The table lists 11 films with (11-20) faces together with their work function and density of states near the Fermi level, calculated with r2SCAN+SOC in the unnamed code. The crystal structures had previously been relaxed with r2SCAN.

```
crystal          crystal structure    film  work function (eV)  DOS within 0.2 eV of the Fermi level (states/eV per atom)
RuMo(11-20)                WC type   5.5 Å               4.362                                                        1.0
ScInCu(11-20)             P6_3/mmc   4.5 Å               4.177                                                        1.0
ScTe(11-20)              NiAs type  18.2 Å               3.377                                                        0.7
SrPdP(11-20)              P6_3/mmc  10.2 Å               3.601                                                        0.7
ThPb(11-20)                   R-3m   3.5 Å               3.303                                                        0.6
NbGe2(11-20)                P6_222   5.8 Å               4.172                                                        0.6
Sc2BiP(11-20)             P6_3/mmc   9.4 Å               4.020                                                        0.6
V2Ru3Ge2(11-20)                R3m   8.3 Å               4.528                                                        0.6
NbN(11-20)                 WC type   7.3 Å               4.108                                                        0.5
MoB2(11-20)                 P6/mmm   9.1 Å               5.338                                                        0.5
SrPt2Si(11-20)              P6_222   4.1 Å               3.076                                                        0.4
```

The work function ranges from 3.076 eV for SrPt2Si(11-20) to 5.338 eV for MoB2(11-20). No systematic dependence of the density of states near the Fermi level on the work function can be discerned among the crystals listed. With almost equal work function, at 4.177 eV for ScInCu(11-20) and 4.172 eV for NbGe2(11-20), the two crystals differ distinctly in density of states near the Fermi level, at 1.0 states/eV per atom and 0.6 states/eV per atom respectively.